For 12 crystals that contain silicon, formation energy and mean nearest-neighbour distance were computed at the PBEsol level using VASP 6.6.1 and are summarized in the table.

| crystal | structure | formation energy (eV/atom) | mean nearest-neighbour distance (Å) |
|---|---|---|---|
| MgSiN2 | R3m | −0.96 | 1.78 |
| Hf3Ti3Si2C4 | P3m1 | −0.90 | 2.27 |
| HfCoRuSi2 | Cmme | −0.77 | 2.39 |
| HfTaSi | Fmmm | −0.70 | 2.64 |
| Pd3Pt5Si8 | Pm | −0.70 | 2.42 |
| Co4NiSi10 | Immm | −0.58 | 2.29 |
| Co2PtSi6 | Immm | −0.57 | 2.32 |
| GaNi6Si2 | P-62m | −0.51 | 2.35 |
| FeRuSi4 | Pmma | −0.48 | 2.34 |
| Ag2SiSn | Pmn2_1 | 0.16 | 2.69 |
| Si8Ge3C5 | Cm | 0.20 | 1.98 |
| HgSiCS | P3m1 | 0.21 | 2.07 |

The mean nearest-neighbour distance of Ag2SiSn, 2.69 Å, is the maximum of the set. The minimum, 1.78 Å, belongs to MgSiN2. Within this table, formation energy does not follow mean nearest-neighbour distance in any evident way.